The following table holds calculated values. It gives the minimum direct gap and effective hole mass for 15 crystals of three elements. The calculations used LDA in CP2K. The crystal structures had been relaxed beforehand with a different method, PBEsol. The column for mean atomic mass needs no calculation. It is taken from the chemical formula.

```json
[
  {"crystal": "CuSbS2 (R3m)", "minimum direct gap (eV)": 1.03, "mean atomic mass (u)": 62.4, "hole mass (mₑ)": 0.3},
  {"crystal": "Ga5InP6 (Pmm2)", "minimum direct gap (eV)": 1.21, "mean atomic mass (u)": 54.1, "hole mass (mₑ)": 0.2},
  {"crystal": "Zn4CdS5 (R3m)", "minimum direct gap (eV)": 1.39, "mean atomic mass (u)": 53.4, "hole mass (mₑ)": 0.5},
  {"crystal": "LaSb3O8 (Cm)", "minimum direct gap (eV)": 2.06, "mean atomic mass (u)": 52.7, "hole mass (mₑ)": 2.2},
  {"crystal": "NaAgCl2 (P4/mmm)", "minimum direct gap (eV)": 3.08, "mean atomic mass (u)": 50.4, "hole mass (mₑ)": 0.6},
  {"crystal": "Rb3As5O9 (P31m)", "minimum direct gap (eV)": 2.89, "mean atomic mass (u)": 45.6, "hole mass (mₑ)": 1.8},
  {"crystal": "Sc2InN3 (C2/m)", "minimum direct gap (eV)": 1.22, "mean atomic mass (u)": 41.1, "hole mass (mₑ)": 0.4},
  {"crystal": "GaAlP2 (P3m1)", "minimum direct gap (eV)": 1.42, "mean atomic mass (u)": 39.7, "hole mass (mₑ)": 0.3},
  {"crystal": "AlInO3 (R-3c)", "minimum direct gap (eV)": 2.06, "mean atomic mass (u)": 38.0, "hole mass (mₑ)": 1.8},
  {"crystal": "SiGe5N8 (Pm)", "minimum direct gap (eV)": 2.51, "mean atomic mass (u)": 35.9, "hole mass (mₑ)": 1.5},
  {"crystal": "Sc2GaN3 (C2/m)", "minimum direct gap (eV)": 1.04, "mean atomic mass (u)": 33.6, "hole mass (mₑ)": 0.4},
  {"crystal": "Mg2Zn3O5 (I-4m2)", "minimum direct gap (eV)": 1.29, "mean atomic mass (u)": 32.5, "hole mass (mₑ)": 0.8},
  {"crystal": "AlGaO3 (Cm)", "minimum direct gap (eV)": 3.21, "mean atomic mass (u)": 28.9, "hole mass (mₑ)": 3.7},
  {"crystal": "Sc3AlN4 (P-6m2)", "minimum direct gap (eV)": 1.56, "mean atomic mass (u)": 27.2, "hole mass (mₑ)": 0.4},
  {"crystal": "TiSi3C4 (P-4m2)", "minimum direct gap (eV)": 1.35, "mean atomic mass (u)": 22.5, "hole mass (mₑ)": 0.7}
]
```

No crystal in the table has an effective hole mass above that of AlGaO3, which is 3.7 mₑ. None has an effective hole mass below that of Ga5InP6, which is 0.2 mₑ. The table shows a tendency. The effective hole mass mostly grows with the minimum direct gap.

Compare Sc3AlN4 with Mg2Zn3O5. The minimum direct gap is larger for Sc3AlN4 (1.56 eV against 1.29 eV). The effective hole mass is smaller for Sc3AlN4 (0.4 mₑ against 0.8 mₑ). This runs against the tendency. 5 crystals in the table contain oxygen. Their mean effective hole mass is 2.1 mₑ. The mean for the other crystals is 0.5 mₑ.